For 15 crystals that contain tellurium we have calculated the minimum direct gaps with PBEsol+D3, using GPAW, and the results are collected in the following table. The starting point for these calculations was a set of structures already relaxed with PBEsol. Only the mean atomic mass stands apart from the calculated values, because it is determined by the formula.

| crystal | mean atomic mass (u) | minimum direct gap (eV) |
|---|---|---|
| ZnHgPbTe3 (Imm2) | 143 | 0.9 |
| Mg4TeO7 (F-43m) | 28 | 0.7 |
| Zn4TeSe3 (P3m1) | 78 | 0.5 |
| MgZnHgTe3 (Imm2) | 112 | 0.7 |
| Zn2TeSe (P-4m2) | 84 | 1.0 |
| MgZn2Te3 (P3m1) | 90 | 1.3 |
| Zn2TeS (R3m) | 73 | 0.3 |
| ZnHgSnTe3 (Imm2) | 128 | 0.6 |
| Al2Te3 (I4_1md) | 87 | 1.9 |
| Ga2CdTe4 (I-4) | 109 | 1.1 |
| Be4TeO7 (F-43m) | 23 | 1.4 |
| Cd3Te2Se (P3m1) | 112 | 0.2 |
| In2Te3 (I4_1md) | 122 | 1.3 |
| KLaTe2 (R-3m) | 108 | 2.0 |
| Zn6TeSe4S (P3m1) | 72 | 0.4 |

Setting the mean atomic mass beside the minimum direct gap, we see no recognizable trend in the values of this table. A similar mean atomic mass does not guarantee a similar minimum direct gap. For Ga2CdTe4 and KLaTe2 the mean atomic mass is 109 u and 108 u, but the minimum direct gap is 1.1 eV and 2.0 eV. If we separate out the 4 crystals that contain selenium, their mean minimum direct gap comes to 0.5 eV, compared with 1.1 eV for the others.